**Computed Fermi velocity and density of states near the Fermi level across crystals that contain tungsten**

Here we compare Fermi velocity and density of states near the Fermi level for 8 crystals that contain tungsten. The values come from calculations with PBE, run in CP2K 2026.2. All structures come from an earlier relaxation with r2SCAN. Mean atomic mass needs no calculation. The formula alone gives it.

```
crystal         mean Fermi velocity (×10⁵ m/s)  DOS within 0.2 eV of the Fermi level (states/eV per atom)  mean atomic mass (u)
AlWN2 (P3m1)                             2.408                                                      0.664                  59.7
TiWC2 (P-4m2)                            4.781                                                      0.445                  63.9
WGeC2 (P-4m2)                            5.468                                                      0.488                  70.1
WMoN2 (Imm2)                             5.819                                                      0.523                  77.0
ZrWC (P3m1)                              2.094                                                      0.511                  95.7
HfWC2 (R-3m)                             6.183                                                      0.277                  96.6
WB (Cmcm)                                6.666                                                      0.399                  97.3
TiAgRuW (P4mm)                           3.426                                                      0.561                 110.2
```

Crystals with a higher Fermi velocity mostly have a lower density of states near the Fermi level. The trend is not strict. Not every crystal fits. WMoN2 has a higher Fermi velocity than TiWC2 (5.819 ×10⁵ m/s against 4.781 ×10⁵ m/s), but a higher density of states near the Fermi level (0.523 states/eV per atom against 0.445 states/eV per atom). WB has the highest Fermi velocity in the table, at 6.666 ×10⁵ m/s. ZrWC has the lowest Fermi velocity, at 2.094 ×10⁵ m/s.